We report the formation energy, density of states near the Fermi level, mean nearest-neighbour distance and density of 11 crystals that contain hafnium. All values were obtained from LDA calculations performed with Quantum ESPRESSO.

| crystal | formation energy (eV/atom) | DOS within 0.2 eV of the Fermi level (states/eV per atom) | mean nearest-neighbour distance (Å) | density (g/cm³) |
|---|---|---|---|---|
| ZrHf2C3 (P-3m1) | -1.00 | 0.1 | 2.2957 | 11.015 |
| Hf2TaC3 (P-3m1) | -0.95 | 0.2 | 2.2468 | 13.765 |
| HfTaC2 (P4/mmm) | -0.87 | 0.3 | 2.2370 | 14.086 |
| HfN (zinc blende) | -1.79 | 0.3 | 2.0838 | 11.473 |
| HfTaNb2N4 (P2/m) | -1.60 | 0.4 | 2.1765 | 11.870 |
| HfTiN2 (C2/m) | -2.17 | 0.4 | 2.1261 | 10.334 |
| HfNb2CN2 (P3m1) | -1.37 | 0.4 | 2.1986 | 10.358 |
| ZrHf2N2 (R3m) | -1.84 | 0.5 | 2.2326 | 11.813 |
| HfTiNbO6 (P3m1) | -3.30 | 0.5 | 2.0735 | 7.856 |
| HfAlPd2 (Heusler) | -0.86 | 0.6 | 2.7261 | 11.135 |
| Hf4Nb3 (Imm2) | 0.17 | 1.3 | 2.7634 | 12.286 |

- Among the crystals considered, Hf4Nb3 has the highest formation energy (0.17 eV/atom), while HfTiNbO6 has the lowest (-3.30 eV/atom).
- Crystals with a larger mean nearest-neighbour distance tend to have a higher formation energy.
- One departure from the trend concerns ZrHf2C3 and HfTaC2: the mean nearest-neighbour distance of ZrHf2C3 is larger (2.2957 Å versus 2.2370 Å), yet its formation energy (-1.00 eV/atom) is lower than that of HfTaC2 (-0.87 eV/atom).
- Although HfN and HfTiNbO6 have nearly the same mean nearest-neighbour distance (2.0838 Å and 2.0735 Å), their formation energy differs clearly, at -1.79 eV/atom and -3.30 eV/atom.